**Density of states near the Fermi level and formation energy in crystals of space group Pm**

Here we compare density of states near the Fermi level and formation energy for 14 crystals of space group Pm. The values come from calculations with PBEsol, run in GPAW. The mean atomic mass is not a calculated result. It follows from the formula.

```
crystal,mean atomic mass (u),DOS within 0.2 eV of the Fermi level (states/eV per atom),formation energy (eV/atom)
Cu4AgPt,93,0.3,-0.03
Ti2TaNi2Si3,60,0.8,-0.45
Ag5Au3,141,0.3,-0.03
ZrTiNi2,64,0.7,-0.42
Fe3Co5,58,0.8,0.03
CoPd3Pt2Si3,95,0.5,-0.59
Zr3NiSi4,56,0.5,-0.71
AlCd2Pd,90,0.4,-0.28
Pt3RuSi2Ge2,111,0.2,-0.61
Hf3NbAlSi3,92,0.3,-0.74
Co3Ag3Sn2,92,1.0,0.22
Zn3Ag3Sn2,95,0.3,0.02
ZrTi2PtSi4,62,0.6,-0.67
SiC,20,0.2,0.65
```

Knowing the mean atomic mass of a crystal here does not help predict its formation energy. Cu4AgPt and Hf3NbAlSi3 have nearly the same mean atomic mass, 93 u and 92 u. Their formation energy differs clearly: −0.03 eV/atom against −0.74 eV/atom.

Compare the two ends. SiC shows the highest formation energy, 0.65 eV/atom. Hf3NbAlSi3 shows the lowest formation energy, −0.74 eV/atom. A mean formation energy of −0.60 eV/atom holds for the 3 crystals that contain zirconium. The remaining crystals average −0.16 eV/atom.